The table below lists formation energy and mean nearest-neighbour distance for 13 crystals of space group C2/m that contain nitrogen. All values were calculated with r2SCAN in VASP 6.6.1.

```
crystal        formation energy (eV/atom)  mean nearest-neighbour distance (Å)
Zr6CN5                             −1.865                               2.2844
YSc2AlN4                           −1.803                               2.1977
Sc5GaN6                            −1.848                               2.2164
Y2Sc4Al3InN10                      −1.585                               2.1594
Sc2AlIn3N6                         −0.866                               2.1841
Y2Al3InN6                          −1.203                               2.1513
Y2Sc2AlN5                          −1.830                               2.1827
Hf6CN5                             −1.891                               2.2414
Nb2CN                              −0.968                               2.1828
HfTi2N3                            −1.975                               2.1183
Nb3CN2                             −1.047                               2.1870
Zr4CN3                             −1.800                               2.2963
Nb2VN3                             −1.154                               2.1231
```

At the two ends of the formation energy range sit Sc2AlIn3N6, with −0.866 eV/atom, and HfTi2N3, with −1.975 eV/atom. No clear trend links the formation energy to the mean nearest-neighbour distance within this table. For the 3 crystals that contain niobium, the formation energy averages −1.056 eV/atom. The other crystals average −1.667 eV/atom.